# Calculated elastic constant C44 and elastic constant C33 of crystals that contain carbon

The table below lists the elastic constant C44 and elastic constant C33 of 14 crystals that contain carbon, as I calculated them with r2SCAN in VASP.

| crystal | structure | C44 (GPa) | C33 (GPa) |
|---|---|---|---|
| SiC3 | P-4m2 | 321 | 700 |
| Ge3C | P-4m2 | 93 | 200 |
| NbMoC2 | P4/mmm | 168 | 668 |
| ZrNbC2 | P-3m1 | 214 | 513 |
| In4SeC2S | I-4 | 55 | 111 |
| Si3C | P3m1 | 78 | 346 |
| Zr2PC | P4/mmm | 93 | 399 |
| NbWC2 | P4/mmm | 167 | 734 |
| Zr2BC | P4/mmm | 109 | 400 |
| ZrMoC2 | P4/mmm | 171 | 619 |
| GeC | P3m1 | 140 | 472 |
| Hf3AlC2 | P6_3/mmc | 127 | 306 |
| ZrTaC2 | P-3m1 | 225 | 535 |
| Ga4SeC2S | I-4 | 91 | 165 |

The elastic constant C33 tends to grow with the elastic constant C44, with some exceptions. One deviation concerns ZrTaC2 and NbWC2: with 225 GPa against 167 GPa, ZrTaC2 has the higher elastic constant C44, yet its elastic constant C33, 535 GPa, is lower than the 734 GPa of NbWC2. No crystal here has an elastic constant C44 above that of SiC3 (321 GPa) or below that of In4SeC2S (55 GPa).